**A table of change in volume per atom, distance to the site's neighbours and substitution energy for point defects in crystals that contain magnesium**

We calculated the change in volume per atom, distance to the site's neighbours and substitution energy of 18 point defects in crystals that contain magnesium with PET-OMat-S, using UPET. The results are shown in the table below.

| crystal | crystal structure | defect | change in volume (%) | mean distance to neighbours (Å) | substitution energy (eV) |
|---|---|---|---|---|---|
| Mg3Se2S | Imm2 | Cu-doped, cell of 30 atoms | -1.18 | 2.434 | 2.75 |
| BaMg2Ge2 | I4/mmm | Sn-doped, cell of 25 atoms | 1.26 | 2.898 | 0.70 |
| Mg4SiGeO8 | P3m1 | Li-doped, cell of 28 atoms | 2.78 | 2.316 | 3.77 |
| MgCd5S6 | P3m1 | Se-doped, cell of 36 atoms | 0.74 | 2.658 | 0.10 |
| MgSe | zinc blende | Fe-doped, cell of 54 atoms | -0.59 | 2.495 | 2.68 |
| Mg3ZnN | Pm-3m | Co-doped, cell of 35 atoms | -0.78 | 2.962 | 1.40 |
| MgZnCd2S2O2 | Amm2 | P-doped, cell of 32 atoms | 0.12 | 2.294 | 1.97 |
| BaMg2 | P6_3/mmc | La-doped, cell of 36 atoms | -1.61 | 3.817 | 0.19 |
| Mg3MnNi2 | Fd-3m | Cr-doped, cell of 24 atoms | 0.16 | 2.442 | 0.67 |
| Na2MgC2O6 | R-3 | Si-doped, cell of 44 atoms | 2.13 | 1.577 | -2.02 |
| Mg14ZnGa | Amm2 | Cu-doped, cell of 32 atoms | -2.35 | 3.029 | 0.12 |
| MgZnO2 | P3m1 | Al-doped, cell of 32 atoms | -0.17 | 1.822 | -2.45 |
| MgAuPd6 | P4/mmm | Fe-doped, cell of 32 atoms | -0.30 | 2.792 | 0.14 |
| KMgF3 | cubic perovskite | Ag-doped, cell of 35 atoms | -0.74 | 2.848 | 4.00 |
| MgZn2Te3 | Imm2 | In-doped, cell of 30 atoms | 2.09 | 2.869 | 0.74 |
| Mg2VBr6 | P-31m | Zn-doped, cell of 27 atoms | -0.66 | 2.667 | 2.06 |
| Mg2CuAgAs2 | P-4m2 | P-doped, cell of 24 atoms | -1.02 | 2.719 | -0.04 |
| Mg2Zn3SnSe3S3 | P31m | As-doped, cell of 36 atoms | -2.15 | 2.536 | 1.26 |

The substitution energy and the change in volume per atom show no clear connection in these results.